### Crystals that contain platinum: elastic constant C11, maximum zone-centre phonon frequency without LO shift, volume per atom and Young's modulus

Elastic constant C11, maximum zone-centre phonon frequency without LO shift, volume per atom and Young's modulus of 8 crystals that contain platinum, from PET-OMat-S calculations in UPET.

```
crystal        structure  C11 (GPa)  max. phonon at Γ, no LO shift (cm⁻¹)  volume per atom (Å³)  Young's modulus (GPa)
PtGeTeSe          P4/mmm     137.91                                   150                 21.67                   85.9
Sr2AgPtAs2         P-6m2     123.13                                   192                 24.93                   69.3
CdPt7              Fm-3m     257.86                                   202                 15.96                  140.8
NbGaPt      half-Heusler     208.47                                   208                 18.71                  154.0
CoNi3Pt4            P4mm     278.55                                   236                 13.39                  210.0
CoPtW6              Pm-3     506.22                                   253                 15.51                  259.9
FePdPt              P3m1     282.75                                   259                 14.49                  186.9
CoNiPtSi6           I4mm     217.78                                   391                 14.05                  114.7
```

Mostly, a crystal with a higher Young's modulus also has a higher elastic constant C11. NbGaPt and CdPt7 go against this. NbGaPt has the higher Young's modulus (154.0 GPa against 140.8 GPa) but a lower elastic constant C11 (208.47 GPa against 257.86 GPa).